# Overview of films with (110) faces that contain tungsten with calculated surface energy, density of states near the Fermi level, work function and mean nearest-neighbour distance

We calculate the surface energy, density of states near the Fermi level, work function and mean nearest-neighbour distance of 13 films with (110) faces that contain tungsten with PBEsol, using VASP 6.6.1, and collect the values in the table below.

| crystal | crystal structure | film | surface energy (J/m²) | DOS within 0.2 eV of the Fermi level (states/eV per atom) | work function (eV) | mean nearest-neighbour distance (Å) |
|---|---|---|---|---|---|---|
| WP(110) | I4_1md | 5.7 Å | 2.2 | 0.79 | 4.732 | 2.376 |
| TiCuRuW(110) | P4mm | 8.8 Å | 2.2 | 0.87 | 4.652 | 2.526 |
| WMoSi3Ge(110) | P4mm | 6.8 Å | 2.3 | 0.67 | 4.377 | 2.531 |
| W6C5(110) | C2/m | 13.1 Å | 2.4 | 0.39 | 4.348 | 2.067 |
| TiNi2W(110) | P4/mmm | 3.7 Å | 2.4 | 1.16 | 4.150 | 2.400 |
| VWSi4(110) | C2/m | 5.9 Å | 2.5 | 0.64 | 4.940 | 2.487 |
| TiWSi4(110) | F222 | 8.1 Å | 2.6 | 0.50 | 4.363 | 2.476 |
| TiRu2W(110) | P4/mmm | 12.5 Å | 2.7 | 0.84 | 4.617 | 2.584 |
| WMo3(110) | P4/mmm | 4.4 Å | 3.1 | 1.03 | 4.543 | 2.546 |
| WMo(110) | CsCl type | 13.3 Å | 3.3 | 0.68 | 4.781 | 2.671 |
| NbW4(110) | I4/mmm | 9.0 Å | 3.4 | 0.70 | 4.767 | 2.669 |
| WMo6(110) | C2/m | 12.9 Å | 3.4 | 0.78 | 4.414 | 2.622 |
| W(110) | bcc | 13.4 Å | 3.5 | 0.62 | 4.941 | 2.688 |

Of all entries, W(110) reaches the largest mean nearest-neighbour distance (2.688 Å), while W6C5(110) shows the smallest (2.067 Å). A larger mean nearest-neighbour distance tends to go with a higher surface energy in this table. Counter to this tendency, the surface energy of TiCuRuW(110) (2.2 J/m²) is lower than that of W6C5(110) (2.4 J/m²), even though the mean nearest-neighbour distance of TiCuRuW(110) is larger (2.526 Å vs 2.067 Å). For WMoSi3Ge(110) and WMo3(110), the surface energy differs clearly (2.3 J/m² and 3.1 J/m²), although the mean nearest-neighbour distance is nearly the same (2.531 Å and 2.546 Å).